I computed the mean nearest-neighbour distance, surface energy and minimum direct gap for 6 films with (001) faces that contain oxygen with PBEsol, using Quantum ESPRESSO, and collect the results in the following table.

| crystal | crystal structure | film | mean nearest-neighbour distance (Å) | surface energy (J/m²) | minimum direct gap (eV) |
|---|---|---|---|---|---|
| Ta2ZnO6(001) | P4_2/mnm | 9.2 Å | 1.871 | 1.9 | 2.95 |
| HfO2(001) | I4_1/amd | 10.5 Å | 2.057 | 1.4 | 3.82 |
| ZrTiO4(001) | C2/m | 6.5 Å | 1.883 | 1.1 | 3.64 |
| ZnSiO3(001) | C2/m | 11.0 Å | 1.769 | 0.8 | 2.92 |
| Ba2PbO4(001) | I4/mmm | 13.3 Å | 2.300 | 0.6 | 1.72 |
| KSbO2(001) | C2/c | 4.6 Å | 2.112 | 0.3 | 2.26 |

In most cases, the crystal with the higher surface energy also has the larger minimum direct gap. The tendency does not hold for Ta2ZnO6(001) and HfO2(001): although the surface energy of Ta2ZnO6(001) (1.9 J/m²) is higher than that of HfO2(001) (1.4 J/m²), the minimum direct gap of Ta2ZnO6(001) (2.95 eV) is smaller than that of HfO2(001) (3.82 eV).